Table of electron affinity and ionisation energy for sheets that contain vanadium

Calculations with PBE+D3(BJ) in VASP gave the electron affinity and ionisation energy of 8 sheets that contain vanadium. The table shows the results.

```
crystal            form  electron affinity (eV)  ionisation energy (eV)
VPt2Se6        2 layers                     4.8                   4.941
VAgP2Se6   single layer                     5.0                   5.019
ZrV2H2O6       2 layers                     5.2                   7.821
V2WMoO10       2 layers                     5.8                   5.879
VS2        single layer                     5.9                   5.910
V2MoSiO10      2 layers                     6.5                   8.251
TaVO5      single layer                     6.7                   8.624
VAsO5          2 layers                     7.1                   8.472
```

In most cases, a higher ionisation energy comes with a larger electron affinity. An exception is ZrV2H2O6. Its ionisation energy of 7.821 eV is higher than the 5.879 eV of V2WMoO10. Its electron affinity of 5.2 eV is smaller than the 5.8 eV of V2WMoO10. A mean electron affinity of 6.3 eV holds for the 5 crystals that contain oxygen. The other crystals have a mean electron affinity of 5.2 eV. The smallest electron affinity belongs to VPt2Se6 (4.8 eV). The largest belongs to VAsO5 (7.1 eV).